# Results for crystals of space group C2: longitudinal speed of sound, Poisson's ratio, Debye temperature and density

For 7 crystals of space group C2, the table shows the longitudinal speed of sound, Poisson's ratio, Debye temperature and density. These were obtained from Stillinger-Weber calculations in LAMMPS 22 Jul 2025.

| crystal | longitudinal speed of sound (km/s) | Poisson's ratio | elastic Debye temperature (K) | density (g/cm³) |
|---|---|---|---|---|
| Zn6Te2Se3S | 4.784 | 0.3098 | 289.03 | 5.2 |
| Zn2Cd4Te4SeS | 3.810 | 0.3019 | 218.83 | 5.7 |
| Zn3Cd6HgTe8Se2 | 3.535 | 0.3077 | 197.64 | 6.0 |
| Zn3Cd4HgTe8 | 3.446 | 0.3159 | 188.13 | 6.1 |
| ZnCd6Hg3Te8Se2 | 3.313 | 0.3106 | 182.17 | 6.5 |
| Cd2Hg3Te4Se | 3.062 | 0.3243 | 163.15 | 7.2 |
| Hg6TeS5 | 3.437 | 0.3445 | 188.12 | 7.8 |

In this table, the longitudinal speed of sound and the Debye temperature give the same ranking of the crystals. If only the 3 crystals that contain sulfur are counted, the mean longitudinal speed of sound is 4.010 km/s. The other crystals give a mean of 3.339 km/s. Of all crystals in the table, Zn6Te2Se3S has the highest longitudinal speed of sound, at 4.784 km/s. The lowest longitudinal speed of sound belongs to Cd2Hg3Te4Se, at 3.062 km/s.